# Calculated density, minimum direct gap, mean nearest-neighbour distance and formation energy of crystals that contain oxygen

For 14 crystals that contain oxygen, the density, minimum direct gap, mean nearest-neighbour distance and formation energy were calculated with PBE using VASP, and the results are collected in the table below.

```
crystal     structure  density (g/cm³)  minimum direct gap (eV)  mean nearest-neighbour distance (Å)  formation energy (eV/atom)
TaNbO5           Imma            5.954                     2.02                                 1.94                      -2.771
SnO2           C222_1            3.552                     2.06                                 1.95                      -1.287
LaZrAlPbO6      F-43m            7.317                     3.16                                 2.11                      -2.829
Mg2B2O5           P-1            2.831                     5.19                                 1.51                      -2.650
MgCd2O3          Imm2            5.391                     0.54                                 2.07                      -1.540
YZnAsO         P4/nmm            5.795                     1.22                                 2.41                      -1.830
La2ScTaO7        Cmmm            6.389                     2.80                                 2.15                      -3.184
Sr3Zr2HfO9     P4/mmm            5.891                     3.70                                 2.25                      -3.308
Co3O4           Fd-3m            6.018                     0.34                                 1.93                      -1.048
MgCd2SnO4        P4mm            5.849                     0.91                                 2.16                      -1.261
Zr3HfO8         I-42m            7.000                     4.22                                 2.07                      -3.445
ZnCdSn2O4        Imm2            5.337                     1.38                                 2.12                      -1.081
TaSbO5             Pm            6.427                     1.73                                 1.94                      -2.027
TiWBi2O8           C2            8.093                     2.20                                 1.95                      -2.025
```

Crystals with a larger minimum direct gap tend to have a lower formation energy, although the relation is not strict. The tendency does not hold for Mg2B2O5 and La2ScTaO7. The minimum direct gap is 5.19 eV for Mg2B2O5 and 2.80 eV for La2ScTaO7, but the formation energy of Mg2B2O5, -2.650 eV/atom, is higher than the -3.184 eV/atom of La2ScTaO7. In minimum direct gap, TaNbO5 and SnO2 are almost equal, at 2.02 eV and 2.06 eV. In formation energy, by contrast, they differ distinctly, at -2.771 eV/atom and -1.287 eV/atom.